The table lists Debye temperature and maximum atomic spin moment for 7 crystals of space group I4/mmm. All values were calculated with PBE in the unnamed code.

| crystal | elastic Debye temperature (K) | max. spin moment of an atom (μB) |
|---|---|---|
| BaMnBiSb | 192.1 | 3.832 |
| BaMnBiAs | 212.7 | 3.684 |
| BaMnBiP | 226.9 | 3.461 |
| Fe4Co3Ni | 415.8 | 2.790 |
| Rb2NiO2 | 205.8 | 1.180 |
| MnSi2 | 708.5 | 1.017 |
| Ba3V2O7 | 427.5 | 0.742 |

The largest maximum atomic spin moment belongs to BaMnBiSb (3.832 μB). The smallest maximum atomic spin moment belongs to Ba3V2O7 (0.742 μB). As a rule, a larger maximum atomic spin moment goes with a lower Debye temperature. Some crystals may not follow it. One exception is BaMnBiP compared with Rb2NiO2. The maximum atomic spin moment of BaMnBiP is larger (3.461 μB against 1.180 μB). Its Debye temperature, 226.9 K, is still higher than the 205.8 K of Rb2NiO2.

These results say nothing about whether the crystals can all be made. Some are known only on paper.